Computed density of states near the Fermi level and maximum atomic spin moment in crystals of four elements

Here you find 17 crystals of four elements with their density of states near the Fermi level and maximum atomic spin moment, all calculated with r2SCAN+rVV10 using the unnamed plane-wave code.

| crystal | structure | DOS within 0.2 eV of the Fermi level (states/eV per atom) | max. spin moment of an atom (μB) |
|---|---|---|---|
| V2Co4Si3Ge | Amm2 | 0.775 | 2.044 |
| Mn2Fe2Ni5Pt | P4mm | 0.736 | 3.658 |
| MnFe3Pd2Pt2 | Pmmm | 0.606 | 3.811 |
| MnFe3Co2Pt2 | Pmmm | 0.592 | 3.800 |
| V2TeSe2S | P3m1 | 0.545 | 1.414 |
| La2ZrCoO6 | Fm-3m | 0.487 | 2.587 |
| Mn3Zn2Cr3C2 | P-4m2 | 0.476 | 2.970 |
| MnFe3Ni2Pt2 | Pmmm | 0.461 | 3.728 |
| Lu2ZrCoO6 | Fm-3m | 0.428 | 2.558 |
| Nb4CrCN4 | R3m | 0.360 | 2.376 |
| Mn3Zn2Cr3C2 | P4mm | 0.340 | 2.992 |
| Ti2CrSe2S4 | P3m1 | 0.320 | 2.533 |
| SrLaFe2O5 | P4/mmm | 0.240 | 3.683 |
| SrYFe2O5 | P4/mmm | 0.238 | 3.625 |
| SrLuFe2O5 | P4/mmm | 0.236 | 3.612 |
| TiSi3SnC3 | P3m1 | 0.209 | 0.085 |
| TiFePb2O6 | P4/mmm | 0.086 | 3.144 |

Sorting the table by density of states near the Fermi level does not bring the maximum atomic spin moment values into any recognizable order. I split the table into the 8 crystals that contain iron and the remaining ones. Their mean maximum atomic spin moments are 3.633 μB and 2.173 μB.